The table lists 8 films with (010) faces that contain silicon with their density of states near the Fermi level, work function and surface energy. All values were calculated with PBE in CP2K.

```json
[
  {"crystal": "ZrWSi2(010)", "crystal structure": "Pmc2_1", "film": "10.0 Å", "DOS within 0.2 eV of the Fermi level (states/eV per atom)": 0.676, "work function (eV)": 3.525, "surface energy (J/m²)": 1.970},
  {"crystal": "Zr3RuW2Si3(010)", "crystal structure": "Amm2", "film": "18.3 Å", "DOS within 0.2 eV of the Fermi level (states/eV per atom)": 0.674, "work function (eV)": 3.927, "surface energy (J/m²)": 2.635},
  {"crystal": "W3Si5Ge(010)", "crystal structure": "Fmm2", "film": "6.9 Å", "DOS within 0.2 eV of the Fermi level (states/eV per atom)": 0.689, "work function (eV)": 4.514, "surface energy (J/m²)": 2.353},
  {"crystal": "NiPdSi2(010)", "crystal structure": "P2_1/m", "film": "3.4 Å", "DOS within 0.2 eV of the Fermi level (states/eV per atom)": 0.524, "work function (eV)": 4.529, "surface energy (J/m²)": 1.477},
  {"crystal": "W3MoSi8(010)", "crystal structure": "Immm", "film": "11.8 Å", "DOS within 0.2 eV of the Fermi level (states/eV per atom)": 0.482, "work function (eV)": 4.531, "surface energy (J/m²)": 2.480},
  {"crystal": "TaIrSi(010)", "crystal structure": "Pnma", "film": "5.7 Å", "DOS within 0.2 eV of the Fermi level (states/eV per atom)": 0.658, "work function (eV)": 4.850, "surface energy (J/m²)": 2.865},
  {"crystal": "PdPtSi2(010)", "crystal structure": "Pmc2_1", "film": "12.2 Å", "DOS within 0.2 eV of the Fermi level (states/eV per atom)": 0.478, "work function (eV)": 4.881, "surface energy (J/m²)": 1.971},
  {"crystal": "Si5SnC2(010)", "crystal structure": "Cm", "film": "5.4 Å", "DOS within 0.2 eV of the Fermi level (states/eV per atom)": 0.441, "work function (eV)": 4.922, "surface energy (J/m²)": 1.241}
]
```

On the whole, a crystal with a larger work function has a lower density of states near the Fermi level. This is a tendency, not a law. Compare W3Si5Ge(010) and ZrWSi2(010). W3Si5Ge(010) has the larger work function, 4.514 eV against 3.525 eV. But its density of states near the Fermi level, 0.689 states/eV per atom, is higher than the 0.676 states/eV per atom of ZrWSi2(010). 4 crystals in the table contain tungsten. Their mean work function is 4.124 eV. The rest average 4.795 eV.